Lattice parameter c, refractive index, volume per atom and density of crystals of space group I4_1/a

The table below lists the lattice parameter c, refractive index, volume per atom and density of 6 crystals of space group I4_1/a. All values were calculated with r2SCAN+D3(BJ) in the unnamed code.

```
crystal   c (Å)  long-wavelength refractive index  volume per atom (Å³)  density (g/cm³)
LuSbO4   10.896                               2.1                  12.0            8.342
ThGeO4   11.512                               2.0                  12.7            8.047
LuNbO4   10.765                               2.1                  11.8            7.813
ScVO4    10.568                               2.4                  10.3            4.292
YVO4     11.158                               2.1                  11.7            4.826
BaWS4    16.145                               2.3                  28.2            4.412
```

As a rule, crystals with a higher refractive index are seen to have a lower density, although there are exceptions. The trend does not hold everywhere. Compared with ThGeO4, LuSbO4 has a higher refractive index (2.1 against 2.0), but its density is higher (8.342 g/cm³ against 8.047 g/cm³).